Below we give the bulk modulus and mean nearest-neighbour distance for 15 crystals of space group P-6m2, as calculated with PBE in VASP 6.6.1. The mean atomic mass does not come from the calculations but follows directly from the formula.

```
crystal     bulk modulus (GPa)  mean atomic mass (u)  mean nearest-neighbour distance (Å)
Rb3BrCl2                    13                  67.9                               3.3878
CsRbMg2Cl6                  14                  48.0                               2.7462
In3BrCl2                    17                  82.5                               3.2490
CsBa2AsBr2                  20                 107.0                               3.4545
Ba3Se2S                     37                 100.3                               3.2895
Sr3Se2S                     43                  75.5                               3.1000
Ca3Se2S                     50                  51.7                               2.9416
TaInS2                      54                  90.0                               2.5848
Mg6AuPt                     66                  67.2                               2.8917
Ni2SeS                     126                  57.1                               2.4283
ScAlIn2O6                  164                  39.8                               2.0229
Sc3AlN4                    165                  27.2                               2.1081
SiC                        192                  20.0                               1.7689
Ta2SeC                     218                 113.2                               2.3924
NbMoN2                     326                  54.2                               2.1857
```

- A higher bulk modulus mostly goes with a smaller mean nearest-neighbour distance in this set.
- The trend does not hold for Ba3Se2S and CsRbMg2Cl6. Although the bulk modulus of Ba3Se2S is higher (37 GPa against 14 GPa), its mean nearest-neighbour distance is larger (3.2895 Å against 2.7462 Å).
- The bulk modulus ranges from 13 GPa for Rb3BrCl2 to 326 GPa for NbMoN2.
- Along the series Ca3Se2S 50 GPa, Sr3Se2S 43 GPa, Ba3Se2S 37 GPa, only one element changes, moving down a group, and the bulk modulus falls at each step.
- The 3 crystals that contain chlorine have a mean bulk modulus of 15 GPa, and the remaining ones a mean bulk modulus of 122 GPa.